In the following table, 10 crystals that contain indium are compared by their formation energy, band gap on the k-point mesh and net spin moment per atom, as calculated with PBE+U in VASP. A gap below 0.1 eV counts as zero. Unlike the other columns, the mean atomic mass is derived from the formula rather than from the calculations.

| crystal | structure | formation energy (eV/atom) | mean atomic mass (u) | gap on the k-point mesh (eV) | net moment per atom (μB) |
|---|---|---|---|---|---|
| Gd5In11Ni6 | Cmmm | -0.396 | 109 | 0.00 | 1.6 |
| GdIn4Rh | Pmma | -0.390 | 120 | 0.00 | 0.0 |
| EuIn9Ir2 | P6/mmm | -0.217 | 131 | 0.00 | 0.6 |
| Gd5In11Fe4Ni2 | Cmmm | -0.245 | 109 | 0.00 | 1.3 |
| Gd4InCo | F-43m | -0.249 | 134 | 0.00 | 4.9 |
| Mn2Ga2In2O9 | Pbam | -1.888 | 42 | 0.54 | 0.4 |
| SrMnInO4 | Pnma | -1.957 | 46 | 0.73 | 0.0 |
| Nb2MnInO8 | C2/c | -2.606 | 40 | 0.79 | 0.3 |
| LiV2InO7 | C2 | -2.305 | 31 | 2.86 | 0.0 |
| KCrIn2F10 | Pmma | -2.939 | 36 | 3.33 | 0.0 |

Across the table, the band gap on the k-point mesh is usually smaller where the formation energy is higher. The tendency does not hold for LiV2InO7 and Nb2MnInO8: LiV2InO7 has the higher formation energy of the two, -2.305 eV/atom against -2.606 eV/atom, but its band gap on the k-point mesh, 2.86 eV, is larger than that of Nb2MnInO8, 0.79 eV. Averaged over the 4 crystals that contain gadolinium, the band gap on the k-point mesh is 0.00 eV. The remaining crystals give a mean of 1.38 eV.